**Computed surface energy and work function of selected films with (010) faces**

The table lists the surface energy and work function of 13 films with (010) faces, calculated with PBEsol in Quantum ESPRESSO 7.5.

```
crystal        crystal structure    film  surface energy (J/m²)  work function (eV)
NiSi(010)                   Pmmn   6.5 Å                  1.925                4.87
WMo(010)                    Imma   8.9 Å                  3.394                4.86
Pt2SiGe(010)              Pmc2_1  12.1 Å                  1.958                4.74
RuSb2(010)                  Pnnm  16.7 Å                  1.340                4.70
CuAuSn2(010)                Imm2  10.5 Å                  1.186                4.52
WMoSi4(010)                 Cmmm  11.7 Å                  2.726                4.49
GaInSb2(010)                  Cm   5.7 Å                  0.280                4.37
AuPdSn8(010)                C222  17.3 Å                  0.479                4.06
TaNb2N3(010)                Amm2   4.4 Å                  3.344                4.00
ZrTaN2(010)                 C2/m   6.1 Å                  2.604                3.82
TiSi(010)                   Cmmm  12.3 Å                  1.391                3.64
Nb2CN(010)                  Pmmn   4.4 Å                  1.615                3.44
Zr3Hf2N5(010)               Immm   9.1 Å                  1.710                2.25
```

The data give no indication of a systematic dependence of the surface energy on the work function. Among the listed crystals, the work function is largest for NiSi(010) (4.87 eV) and smallest for Zr3Hf2N5(010) (2.25 eV). With work function values of 4.06 eV and 4.00 eV, AuPdSn8(010) and TaNb2N3(010) are nearly identical in this respect, yet their surface energy values, 0.479 J/m² and 3.344 J/m², differ clearly. Averaged over the 4 crystals that contain nitrogen, the work function is 3.38 eV, while the other crystals give a mean of 4.47 eV.